**Table of volume per atom, maximum atomic spin moment and band gap on the k-point mesh: crystals that contain fluorine**

Below are volume per atom, maximum atomic spin moment and band gap on the k-point mesh for 6 crystals that contain fluorine. The values come from PBE+U calculations run in VASP 6.6.1. Gaps under 0.1 eV are given as zero.

| crystal | structure | volume per atom (Å³) | max. spin moment of an atom (μB) | gap on the k-point mesh (eV) |
|---|---|---|---|---|
| NaNi2BiF8 | I422 | 13.19 | 1.84 | 3.82 |
| Na2CrCoF7 | C2/m | 13.21 | 2.94 | 2.92 |
| BaCoCuF7 | C2 | 13.81 | 3.23 | 0.71 |
| Cs2RbNi2F7 | I4/mmm | 17.05 | 1.83 | 5.49 |
| CsMgVF6 | Imma | 16.27 | 1.90 | 2.43 |
| SrVCuF6 | P-31c | 15.40 | 1.99 | 0.13 |

Of all entries, BaCoCuF7 shows the largest maximum atomic spin moment (3.23 μB) and Cs2RbNi2F7 the smallest (1.83 μB). Crystals with a larger band gap on the k-point mesh mostly have a smaller maximum atomic spin moment. The tendency does not always hold. For Na2CrCoF7, the band gap on the k-point mesh is larger than for CsMgVF6 (2.92 eV against 2.43 eV), and still its maximum atomic spin moment is larger (2.94 μB against 1.90 μB).